Each row of the table is one of 11 point defects in crystals that contain magnesium, and the columns give the outward shift of the neighbours and maximum shift of a host atom. These numbers were not measured but calculated, with MEAM in LAMMPS.

| crystal | crystal structure | defect | mean outward shift of neighbours (Å) | max. shift of a host atom (Å) |
|---|---|---|---|---|
| Li3Mg2 | C2/m | Li vacancy (next to 10 Li and 4 Mg), cell of 34 atoms | -0.029 | 0.24 |
| YMg2 | P6_3/mmc | Y vacancy, cell of 35 atoms | 0.014 | 0.10 |
| Y2Mg | R32 | Y vacancy (next to 6 Mg and 6 Y), cell of 23 atoms | -0.108 | 0.14 |
| CaMg2 | P6_3/mmc | Ca vacancy, cell of 35 atoms | -0.005 | 0.16 |
| LiMg | Amm2 | Mg vacancy, −1.5% biaxial strain in the (10-10) plane, cell of 31 atoms | -0.045 | 0.13 |
| Li7Mg | P-6m2 | Li vacancy (site 3 of 3), cell of 47 atoms | -0.059 | 0.24 |
| LiMg7 | P-6m2 | Mg-on-Li antisite, +0.5% biaxial strain in the (0001) plane, cell of 48 atoms | 0.018 | 0.02 |
| Li2Mg | Cmcm | Mg vacancy, cell of 35 atoms | -0.101 | 0.77 |
| Li11Mg | P-6m2 | Mg vacancy, cell of 47 atoms | 0.011 | 0.03 |
| MgAl2 | I4/mmm | Al vacancy, cell of 26 atoms | -0.011 | 0.07 |
| Mg7Al | P-6m2 | Mg vacancy (site 3 of 3), cell of 47 atoms | -0.014 | 0.04 |

The crystal with the largest maximum shift of a host atom is the Mg vacancy in Li2Mg (0.77 Å), and the one with the smallest maximum shift of a host atom is the Mg-on-Li antisite in LiMg7 (0.02 Å). There is a tendency in the table: where the maximum shift of a host atom is larger, the outward shift of the neighbours is usually smaller. It is a tendency, not a strict law, so some crystals may not follow it. The Li vacancy in Li3Mg2 does not follow this pattern. Its maximum shift of a host atom of 0.24 Å is larger than the 0.14 Å of the Y vacancy in Y2Mg, yet its outward shift of the neighbours, -0.029 Å, is larger than that of the Y vacancy in Y2Mg (-0.108 Å). Likewise, the Y vacancy in YMg2 and the Mg vacancy in Mg7Al do not fit the tendency. The maximum shift of a host atom of the Y vacancy in YMg2 (0.10 Å) is larger than that of the Mg vacancy in Mg7Al (0.04 Å), while the outward shift of the neighbours of the Y vacancy in YMg2 (0.014 Å) is larger than the outward shift of the neighbours of the Mg vacancy in Mg7Al (-0.014 Å).